## Crystals that contain sulfur compared by minimum direct gaps

Calculated values of minimum direct gaps are tabulated for 11 crystals that contain sulfur. The method is PBEsol and the program GPAW 26.7.0. The geometries used here come from relaxations with r2SCAN. The mean atomic mass needs no calculation beyond the formula itself.

| crystal | structure | minimum direct gap (eV) | mean atomic mass (u) |
|---|---|---|---|
| CaSO4 | Cmcm | 6.6 | 23 |
| RbKS3 | Cmc2_1 | 1.4 | 44 |
| Mg4Se3S | P-6m2 | 2.1 | 46 |
| ZnS | NiAs type | 1.6 | 49 |
| MgScS2I | I-4m2 | 2.0 | 52 |
| ZnAg2SiS4 | Pmn2_1 | 1.2 | 55 |
| AgGaS2 | P-4m2 | 0.6 | 60 |
| Ge2Se3S | C2 | 1.9 | 69 |
| WS3 | P4/ncc | 1.1 | 70 |
| PtSnS4 | Imma | 1.1 | 74 |
| TlBiS2 | R-3m | 0.3 | 119 |

On the whole, the mean atomic mass is lower where the minimum direct gap is larger. Compare MgScS2I with RbKS3: the minimum direct gap is 2.0 eV and 1.4 eV respectively, so MgScS2I has the larger minimum direct gap, yet its mean atomic mass is higher (52 u against 44 u). The minimum direct gap ranges from 0.3 eV for TlBiS2 to 6.6 eV for CaSO4.